Crystals of the NiAs type and their bulk modulus and Debye temperature

The table below lists the bulk modulus and Debye temperature of 15 crystals of the NiAs type, as calculated with PBEsol in VASP.

```
crystal,bulk modulus (GPa),elastic Debye temperature (K)
MnTe,41.33,233
GeSn,52.49,165
AlSb,66.61,234
InAs,69.62,222
LaP,71.62,293
NiSb,129.76,328
ZrSe,130.69,409
HfSe,140.54,354
RhTe,145.56,253
PtSn,147.17,236
VAs,158.09,481
NbAs,173.00,449
TaAs,187.59,383
MoAs,201.11,478
WP,258.43,489
```

Among the crystals in the table, WP has the highest Debye temperature, at 489 K, while GeSn has the lowest, at 165 K. A higher bulk modulus is usually accompanied by a higher Debye temperature in this table. Not every pair follows the trend. PtSn, whose bulk modulus is higher than that of NiSb (147.17 GPa versus 129.76 GPa), has a Debye temperature of 236 K, which is lower than the 328 K found for NiSb. Splitting the table into the 5 crystals that contain arsenic and the remainder gives mean Debye temperatures of 403 K and 299 K, respectively.